The density of states near the Fermi level and substitution energy of 11 point defects in crystals that contain molybdenum are tabulated below. I obtained them from calculations with r2SCAN, carried out in VASP 6.6.1.

| crystal | crystal structure | defect | DOS within 0.4 eV of the Fermi level (states/eV per atom) | substitution energy (eV) |
|---|---|---|---|---|
| PtMo3 | Pm-3n | Au-doped, cell of 32 atoms | 0.95 | 1.123 |
| Mo5Si3 | I4/mcm | Al-doped, cell of 48 atoms | 0.59 | 0.495 |
| Mo3Ge | Pm-3n | W-doped, cell of 32 atoms | 0.48 | 0.436 |
| NbMoN2 | P-6m2 | Ti-doped, cell of 36 atoms | 0.42 | -4.402 |
| MoP | WC type | C-doped, cell of 36 atoms | 0.40 | 2.288 |
| WMoN2 | Pmc2_1 | Ti-doped, cell of 32 atoms | 0.37 | -2.491 |
| TiAl6Mo | P4/mmm | Ge-doped, cell of 32 atoms | 0.32 | 0.248 |
| WMoSi2Ge2 | Amm2 | Mn-doped, cell of 36 atoms | 0.20 | 0.811 |
| Al5Mo | P6_322 | Ge-doped, cell of 36 atoms | 0.19 | 0.649 |
| Re3MoTe4S4 | R3m | Cl-doped, cell of 24 atoms | 0.18 | 1.365 |
| MoSi2 | I4/mmm | Ta-doped, cell of 27 atoms | 0.17 | 0.488 |

Of all entries, Au-doped PtMo3 shows the highest density of states near the Fermi level (0.95 states/eV per atom), while Ta-doped MoSi2 shows the lowest density of states near the Fermi level (0.17 states/eV per atom). Within this table, the substitution energy does not follow the density of states near the Fermi level in either direction.